In this example, MACE and MACE-MPA-0+D3(BJ) were used to calculate the transverse speed of sound and formation energy for 11 crystals of space group P1, and the results are collected in the table below.

| crystal | transverse speed of sound (km/s) | formation energy (eV/atom) |
|---|---|---|
| Hg2GeSnAsP3 | 1.668 | 0.0562 |
| Be2SiGeAs2P2 | 3.572 | -0.2546 |
| Cd5Hg3Te6SeS | 1.381 | -0.3041 |
| MgZn5Hg2Te4S4 | 1.578 | -0.5000 |
| Zn2Ag4Si2S7O | 1.798 | -0.6606 |
| Zn2Ag4Si2S5O3 | 1.783 | -0.9165 |
| Li2SnS2O | 2.291 | -1.2990 |
| Ti2SiGeN4O2 | 3.183 | -1.4849 |
| ZrTiSi2N4O2 | 3.660 | -1.7788 |
| NaLiY2S4 | 3.300 | -1.9697 |
| Al5In3O12 | 4.243 | -2.6283 |

Among these crystals, Hg2GeSnAsP3 has the highest formation energy (0.0562 eV/atom). The lowest value, -2.6283 eV/atom, is found for Al5In3O12. Next, compare formation energy and transverse speed of sound. In this table, a higher formation energy usually goes along with a lower transverse speed of sound.

Looking closely, Be2SiGeAs2P2 and Zn2Ag4Si2S5O3 do not fit the pattern. The formation energy is -0.2546 eV/atom for Be2SiGeAs2P2 and -0.9165 eV/atom for Zn2Ag4Si2S5O3, while the transverse speed of sound is 3.572 km/s for Be2SiGeAs2P2 and 1.783 km/s for Zn2Ag4Si2S5O3, so the transverse speed of sound of Be2SiGeAs2P2 is higher. Another counterexample comes from Hg2GeSnAsP3 and Cd5Hg3Te6SeS. If you look at the formation energy, Hg2GeSnAsP3 has the higher value (0.0562 eV/atom against -0.3041 eV/atom). Now look at the transverse speed of sound. Here Hg2GeSnAsP3 has 1.668 km/s and Cd5Hg3Te6SeS has 1.381 km/s, so the transverse speed of sound of Hg2GeSnAsP3 is higher than that of Cd5Hg3Te6SeS. Here is another way to group the data. Taking only the 3 crystals that contain mercury, the mean formation energy is -0.2493 eV/atom. All the others give -1.3740 eV/atom.